What follows is a table of 9 crystals that contain zinc. The birefringence, band gap and maximum zone-centre phonon frequency without LO shift in it were calculated at the r2SCAN+D3(BJ)-ATM level with the unnamed code.

```
crystal     structure  birefringence, extraordinary less ordinary index  band gap (eV)  max. phonon at Γ, no LO shift (cm⁻¹)
ZnCO3            R-3c                                             -0.23          4.421                               1420.33
ZnCdC2O6          R-3                                             -0.22          3.997                               1412.80
ZnGa2O4        spinel                                              0.00          3.275                                714.51
ZnGeO3            R-3                                             -0.04          3.243                                713.10
Zn3BeS4         P-43m                                              0.00          3.451                                499.27
Zn3CdS4         P-43m                                              0.00          2.341                                328.23
Mg3ZnTe4        P-43m                                              0.00          2.444                                279.98
ZnSe      zinc blende                                              0.00          1.920                                208.65
ZnTe      zinc blende                                              0.00          1.861                                180.45
```

On the whole, band gap and maximum zone-centre phonon frequency without LO shift rise together here. Where the band gap is larger, the maximum zone-centre phonon frequency without LO shift is usually higher as well. Zn3BeS4 and ZnGa2O4 go against the trend. The band gap is larger for Zn3BeS4 (3.451 eV versus 3.275 eV), but the maximum zone-centre phonon frequency without LO shift of Zn3BeS4 (499.27 cm⁻¹) is lower than that of ZnGa2O4 (714.51 cm⁻¹). Splitting the table helps here: 4 crystals contain oxygen, with a mean band gap of 3.734 eV, while the others average 2.403 eV.